Using VASP at the PBE level, I obtained the mean nearest-neighbour distance, minimum direct gap and density of 12 crystals that contain bromine, as listed below. The column of mean atomic mass needs no calculation, since the formula determines it. Calculations of this kind do not show whether all of these crystals can be made, and some exist only on paper.

```
crystal	structure	mean nearest-neighbour distance (Å)	minimum direct gap (eV)	mean atomic mass (u)	density (g/cm³)
Cs2Au2Br5Cl	Fmm2	2.750	0.8	109.5	4.97
MoTeBr	F-43m	2.715	0.4	101.2	6.53
SrAgSeBr	P4/nmm	2.949	0.7	88.6	5.50
Cu2IBr	Pmc2_1	2.532	0.8	83.5	5.37
Ag2BrCl	R-3m	2.845	0.8	82.8	5.86
K2SnBr6	P4/mnc	2.842	1.6	75.1	3.51
SrLi4Te2Br2	P4/mmm	2.804	2.4	58.9	3.25
Li4AgBr5	I4/mmm	2.732	3.3	53.5	4.01
K6IBrO2	P4/mmm	2.877	0.9	47.3	2.59
NaLiBrCl	R3m	2.743	4.5	36.3	2.74
Li2BrCl	P4/mmm	2.663	5.5	32.3	2.82
LiNiBrO6	P312	1.874	1.1	26.8	4.15
```

Crystals with a higher density mostly have a smaller minimum direct gap. I note an exception in Li4AgBr5 and K6IBrO2: Li4AgBr5 has the higher density (4.01 g/cm³, against 2.59 g/cm³ for K6IBrO2), while its minimum direct gap of 3.3 eV is larger than the 0.9 eV of K6IBrO2.